## Crystals that contain selenium: effective hole mass and effective electron mass

The table lists the effective hole mass and effective electron mass of 8 crystals that contain selenium. All values were calculated with revPBE in GPAW. The geometries used here come from an earlier relaxation with r2SCAN.

| crystal | structure | hole mass (mₑ) | electron mass (mₑ) |
|---|---|---|---|
| Zn3HgTeSe3 | Cm | 0.19 | 0.062 |
| CdPbSe2 | P-4m2 | 0.72 | 0.307 |
| Y3BiSe2O4 | Amm2 | 0.63 | 0.929 |
| Zn3HgTe2Se2 | Cm | 0.16 | 0.059 |
| Zn3HgTe3Se | Cm | 0.16 | 0.059 |
| MgZnCd2Se4 | Imm2 | 0.29 | 0.112 |
| Lu3AsSe3 | R3m | 0.47 | 0.542 |
| Tl3AsSe3 | R3m | 0.42 | 0.338 |

4 crystals in the table contain zinc. Their mean effective electron mass is 0.073 mₑ. The remaining crystals average 0.529 mₑ. There is a tendency for effective electron mass and effective hole mass to move in the same direction. Crystals with a larger effective electron mass mostly show a larger effective hole mass. The trend does not hold for Lu3AsSe3 and CdPbSe2. Lu3AsSe3 has a larger effective electron mass than CdPbSe2 (0.542 mₑ and 0.307 mₑ). Its effective hole mass of 0.47 mₑ is still smaller than the 0.72 mₑ of CdPbSe2.